The table lists 14 zinc vacancies with their maximum shift of a host atom, maximum gap near the Fermi level and outward shift of the neighbours, calculated with PBE in VASP 6.6.1.

| crystal | crystal structure | defect | max. shift of a host atom (Å) | max. gap near the Fermi level (eV) | mean outward shift of neighbours (Å) |
|---|---|---|---|---|---|
| MgZnO2 | P3m1 | Zn vacancy, −1% biaxial strain in the (0001) plane, cell of 35 atoms | 0.35 | 1.94 | 0.23 |
| Mg2ZnCdO4 | Cm | Zn vacancy (site 1 of 2), cell of 31 atoms | 0.33 | 1.08 | 0.23 |
| Y3ZnTlP4 | P-43m | Zn vacancy, cell of 35 atoms | 0.21 | 0.90 | 0.21 |
| MgZn2O3 | Cmc2_1 | Zn vacancy (site 2 of 2), cell of 23 atoms | 0.21 | 1.61 | 0.18 |
| MgZnGe2O6 | Pmc2_1 | Zn vacancy, cell of 39 atoms | 0.20 | 2.21 | 0.13 |
| Li2ZnCdP2 | R3m | Zn vacancy, cell of 23 atoms | 0.26 | 1.02 | 0.09 |
| ZnHgS2 | P3m1 | Zn vacancy (site 3 of 3), cell of 35 atoms | 0.21 | 0.34 | 0.04 |
| Zn5TeC2 | P-62m | Zn vacancy (site 2 of 2), −2% biaxial strain in the (0001) plane, cell of 23 atoms | 0.32 | 0.40 | 0.04 |
| KZnP | P6_3/mmc | Zn vacancy, −1% biaxial strain in the (0001) plane, cell of 23 atoms | 0.11 | 0.63 | 0.02 |
| ZnCd2HgSe4 | P3m1 | Zn vacancy, cell of 31 atoms | 0.26 | 0.30 | -0.02 |
| Zn4Te2SeS | P3m1 | Zn vacancy (next to 3 S and 1 Te), cell of 31 atoms | 0.27 | 1.12 | -0.03 |
| Zn2BeTeS2 | Imm2 | Zn vacancy (next to 4 S), cell of 29 atoms | 0.14 | 1.71 | -0.03 |
| ZnS | R3m | Zn vacancy (site 3 of 5), cell of 29 atoms | 0.08 | 1.91 | -0.03 |
| ZnSe | wurtzite | Zn vacancy, +2% biaxial strain in the (0001) plane, cell of 35 atoms | 0.12 | 1.16 | -0.04 |

The Zn vacancy in MgZnGe2O6 has the largest maximum gap near the Fermi level (2.21 eV) and the Zn vacancy in ZnCd2HgSe4 the smallest maximum gap near the Fermi level (0.30 eV). The maximum gap near the Fermi level is of no clear help in judging the maximum shift of a host atom for these crystals.